### Minimum direct gap, density and mean nearest-neighbour distance of crystals that contain oxygen

The following table gives the minimum direct gap, density and mean nearest-neighbour distance of 17 crystals that contain oxygen. The values are results of r2SCAN calculations carried out in VASP.

```
crystal,structure,minimum direct gap (eV),density (g/cm³),mean nearest-neighbour distance (Å)
TaNbO5,Immm,2.493,6.1,1.93
Li2TaNbO6,R3,4.078,6.1,1.93
TaTlPb2O6,Fm-3m,2.650,10.3,2.19
HfWH2O6,R-3,2.968,8.5,1.56
ZrSi2O6,C2,6.111,2.9,1.66
MgSn7O8,R3m,0.604,5.1,2.14
MoSnPbO6,P312,1.081,6.7,2.01
Ba2SO,Pmma,1.732,5.1,2.88
LaTaN2O,Fmmm,1.100,9.2,2.15
YNbZn2O6,Cc,3.603,5.2,1.96
SnC3O8,C2,3.644,4.2,1.42
Cs2O,rutile,0.719,4.4,2.86
Na2O,Pn-3m,1.034,1.7,2.16
SnS2O6,Pa-3,3.007,3.7,1.60
CsRbO,half-Heusler,2.448,4.6,3.02
SiPbO4,I-4,2.795,4.6,1.70
NaLuCo4O8,F-43m,1.677,6.4,1.95
```

Sorting the table by minimum direct gap shows the mean nearest-neighbour distance decreasing for the most part. An exception is CsRbO: its minimum direct gap is larger than that of MgSn7O8 (2.448 eV against 0.604 eV), yet its mean nearest-neighbour distance is larger (3.02 Å against 2.14 Å). TaNbO5 and CsRbO are close in minimum direct gap, at 2.493 eV and 2.448 eV, yet distinctly apart in mean nearest-neighbour distance, at 1.93 Å and 3.02 Å. CsRbO shows the largest mean nearest-neighbour distance in the table (3.02 Å), SnC3O8 the smallest (1.42 Å).